# Computed ionisation energy, band gap and electron affinity for a set of films that contain scandium

What follows is a table of 9 films that contain scandium together with their ionisation energy, band gap and electron affinity, each value calculated with PBE in VASP.

```
crystal,crystal structure,film,ionisation energy (eV),band gap (eV),electron affinity (eV)
YSc2In2N5(110),I4mm,4.7 Å,3.71,0.2,3.5
Sc2InN3(10-10),–,"11 Å, N at the surface",3.73,0.3,3.4
La2YSc2InN6(010),–,"7 Å, La at the surface",2.02,0.4,1.6
ScCuTe2(11-20),P3m1,6.3 Å,4.88,0.5,4.4
Sc2GaN3(010),Immm,9.0 Å,4.05,1.0,3.1
Sc3Al2N5(010),Immm,4.4 Å,3.77,1.1,2.7
ScAlGaN3(11-20),P3m1,9.2 Å,4.38,1.1,3.3
ScAgS2(11-20),R3m,7.5 Å,5.79,1.8,4.0
ScB2N3(110),C2/m,7.6 Å,4.93,2.1,2.8
```

Among all entries, ScB2N3(110) shows the largest band gap and YSc2In2N5(110) the smallest band gap, with values of 2.1 eV and 0.2 eV respectively. As a broad tendency, the crystals with a larger band gap are also the ones with a higher ionisation energy, though not in every case.

The comparison between Sc3Al2N5(010) and ScCuTe2(11-20) departs from this pattern, since Sc3Al2N5(010) has the larger band gap, 1.1 eV against 0.5 eV, while its ionisation energy is lower, 3.77 eV against 4.88 eV. Averaged over the 3 crystals that contain indium, the band gap is 0.3 eV. For the rest of the table the mean is 1.3 eV.